Point defects in crystals that contain arsenic: maximum shift of a host atom and maximum gap near the Fermi level

Using the unnamed code with PBEsol, we computed the maximum shift of a host atom and maximum gap near the Fermi level of 8 point defects in crystals that contain arsenic. The table gives the values.

| crystal | crystal structure | defect | max. shift of a host atom (Å) | max. gap near the Fermi level (eV) |
|---|---|---|---|---|
| GaBAs2 | R3m | As-on-B antisite, cell of 28 atoms | 0.44 | 0.37 |
| Ga5AsP4 | Cm | P vacancy (site 4 of 4), cell of 29 atoms | 0.53 | 0.56 |
| Al4In3As7 | R3m | H interstitial, cell of 43 atoms | 0.56 | 0.66 |
| Al2AsP | Cm | Al vacancy (site 2 of 6), cell of 47 atoms | 0.34 | 0.98 |
| AlGa10InAs2P10 | P1 | P interstitial, cell of 25 atoms | 0.74 | 0.32 |
| Ga3InAs4 | P-43m | As vacancy, cell of 31 atoms | 0.98 | 0.34 |
| AlGa4As4P | Cm | Ga vacancy (site 1 of 4), cell of 29 atoms | 0.32 | 0.87 |
| GaInAsP | Pmm2 | P-on-As antisite, cell of 32 atoms | 0.07 | 0.30 |

Across the table, the maximum shift of a host atom gave no clear indication of the maximum gap near the Fermi level. The mean maximum gap near the Fermi level was 0.71 eV among the 4 crystals that contain aluminium and 0.39 eV among the rest.